**Calculated minimum direct gap and effective hole mass for crystals that contain germanium**

The table below lists 19 crystals that contain germanium with their minimum direct gap and effective hole mass. All of these values come from r2SCAN+D3(BJ) calculations run in VASP 6.6.1.

| crystal | minimum direct gap (eV) | hole mass (mₑ) |
|---|---|---|
| GeAs (C2/m) | 0.590 | 0.279 |
| GeP (C2/m) | 0.894 | 0.339 |
| TiGeTe6 (C2/m) | 0.499 | 0.390 |
| SiGe3C4 (P-43m) | 2.036 | 0.432 |
| GeSnSe2S2 (P3m1) | 0.950 | 0.482 |
| GeSn3Se4S4 (P-3m1) | 0.797 | 0.530 |
| GeSnSe3S (Pm) | 0.573 | 0.545 |
| MgGeN2 (Pna2_1) | 3.348 | 0.599 |
| Ge2CO2 (I-4m2) | 1.967 | 0.640 |
| La2GeCl2 (R-3m) | 0.709 | 0.879 |
| Si3GeS8 (I-42m) | 1.830 | 0.917 |
| ZnGe2H6 (P2_1/c) | 3.165 | 1.094 |
| Ge3Bi2O9 (P6_3/m) | 3.596 | 1.466 |
| Ge3Sb2O9 (P6_3/m) | 3.866 | 1.522 |
| In2Ge2O7 (Fd-3m) | 2.160 | 1.869 |
| GeS2 (Ibam) | 2.349 | 1.874 |
| GePbBr6 (P312) | 1.572 | 2.343 |
| GeBr4 (P-43m) | 2.784 | 2.500 |
| Si3GeO8 (I-42m) | 4.956 | 2.504 |

The effective hole mass and the minimum direct gap mostly go up together here. Where the effective hole mass is larger, the minimum direct gap is usually larger too. Not every pair fits. For GePbBr6 the effective hole mass is 2.343 mₑ and for MgGeN2 it is 0.599 mₑ, so GePbBr6 is ahead there. Its minimum direct gap, however, is smaller: 1.572 eV for GePbBr6, 3.348 eV for MgGeN2. The effective hole mass spans from 0.279 mₑ for GeAs up to 2.504 mₑ for Si3GeO8.